Band gaps of crystals that contain scandium

To get a feel for how such data can be read, we start from a table of 11 crystals that contain scandium. Their band gaps were calculated with HSE06 in VASP 6.6.1. Before these calculations, the crystal structures had already been relaxed with a different method, PBE. We should keep in mind that the mean atomic mass is fixed by the formula and is therefore not a calculated result.

| crystal | mean atomic mass (u) | band gap (eV) |
|---|---|---|
| Sc2AlGaS6 (R3) | 38 | 2.5 |
| ScAlO3 (R-3c) | 24 | 5.7 |
| ScBiO3 (P6_3/mmc) | 60 | 2.1 |
| ScPtSb (half-Heusler) | 121 | 0.9 |
| YSc2N3 (Immm) | 37 | 1.0 |
| ScIn3O6 (R-3) | 49 | 3.4 |
| ScAlN2 (Pna2_1) | 25 | 4.4 |
| Sc2Si2O7 (C2/m) | 23 | 6.3 |
| ScInSiGeO7 (P1) | 34 | 4.9 |
| Ba2ScTaO6 (Pmm2) | 60 | 2.7 |
| ScAlN2 (R3m) | 25 | 4.2 |

Reading down the column, we find that the band gap is largest for Sc2Si2O7, at 6.3 eV, and smallest for ScPtSb, at 0.9 eV. As a rule of thumb for this table, a higher mean atomic mass mostly comes with a smaller band gap, even if not every pair of crystals follows it. The comparison of Ba2ScTaO6 with YSc2N3 goes against the trend. Although Ba2ScTaO6 has the higher mean atomic mass of the two, 60 u rather than 37 u, its band gap is larger: 2.7 eV against 1.0 eV. It can also help to split the table into groups. The 6 crystals that contain oxygen have a mean band gap of 4.2 eV, while the rest have a mean of 2.6 eV.